### Computed formation energy and volume per atom for a set of crystals that contain silicon

Listed below are 9 crystals that contain silicon with their formation energy and volume per atom, calculated in Quantum ESPRESSO at the PBEsol level.

```
crystal    structure  formation energy (eV/atom)  volume per atom (Å³)
Si3GeC2           Cm                      0.1656                  13.1
WSi3C4          P3m1                      0.0254                  10.9
Ca6SiGeN2      Fm-3m                     -0.7648                  21.4
Co3PtSi8        Pmmm                     -0.5527                  13.2
ZrPtSi2       Pmc2_1                     -0.6616                  16.2
GeSiC2          P31m                      0.2852                  11.5
Si5Ge3          P3m1                      0.0242                  20.9
LaNiPtSi2       I4mm                     -0.9070                  17.0
Si3Ge3Sb8         Pm                      0.3344                  31.9
```

No consistent trend connects the volume per atom with the formation energy here. Splitting the table gives 3 crystals that contain platinum, with a mean formation energy of -0.7071 eV/atom. The other crystals average 0.0117 eV/atom. The volume per atom of Si3GeC2, 13.1 Å³, is close to that of Co3PtSi8, 13.2 Å³. Their formation energies differ clearly: 0.1656 eV/atom against -0.5527 eV/atom.